Computed minimum direct gaps of crystals of space group P3m1

The following table gives the minimum direct gaps for 9 crystals of space group P3m1. These values come from G0W0@PBE calculations carried out in VASP 6.6.1. Prior to these calculations, the structures were relaxed with r2SCAN. The mean atomic mass follows from the formula alone and does not depend on the calculations.

\begin{tabular}{lrr}
\hline
crystal & minimum direct gap (eV) & mean atomic mass (u) \\
\hline
In3BN4 & 0.5 & 51.41 \\
AlGaInAs3 & 0.8 & 72.72 \\
HgPbSe2 & 0.8 & 141.43 \\
ScIn2BN4 & 1.3 & 42.68 \\
SnC & 1.3 & 65.36 \\
GaAlAs2 & 1.5 & 61.64 \\
Al5InN6 & 2.7 & 27.81 \\
SiC & 3.8 & 20.05 \\
GeC & 4.1 & 42.32 \\
\hline
\end{tabular}

The mean atomic mass mostly decreases as the minimum direct gap increases. Compared with In3BN4, SnC has a larger minimum direct gap (1.3 eV against 0.5 eV) but a higher mean atomic mass (65.36 u against 51.41 u), contrary to the trend. Of the crystals in the table, GeC has the largest minimum direct gap (4.1 eV) and In3BN4 the smallest minimum direct gap (0.5 eV). Separating the 3 crystals that contain carbon from the rest gives a mean minimum direct gap of 3.1 eV for this group and 1.3 eV for the remainder. Along the series SiC 3.8 eV, GeC 4.1 eV, SnC 1.3 eV, the minimum direct gap changes direction as the element moves down its group.